Calculated minimum optical phonon frequency and elastic constant C13 for a set of crystals of space group P3m1

For 7 crystals of space group P3m1, the minimum optical phonon frequency and elastic constant C13 given here were obtained from calculations with LDA, performed in the unnamed plane-wave code.

\begin{tabular}{lrr}
\hline
crystal & min. optical phonon at Γ (cm⁻¹) & C13 (GPa) \\
\hline
Mg6TeSe3S2 & 27 & 38.09 \\
Mg2ZnCdO4 & 54 & 102.33 \\
Si3GeSnC3 & 60 & 89.42 \\
LiFeSeS & 84 & 39.24 \\
ScInN2 & 84 & 126.18 \\
TiTaNbC3 & 121 & 194.52 \\
InAlN2 & 146 & 109.30 \\
\hline
\end{tabular}

A higher minimum optical phonon frequency is, for the most part, accompanied by a higher elastic constant C13. One deviation concerns LiFeSeS and Mg2ZnCdO4. The minimum optical phonon frequency is higher for LiFeSeS, at 84 cm⁻¹ against 54 cm⁻¹, but the elastic constant C13 of LiFeSeS, 39.24 GPa, is lower than that of Mg2ZnCdO4, 102.33 GPa.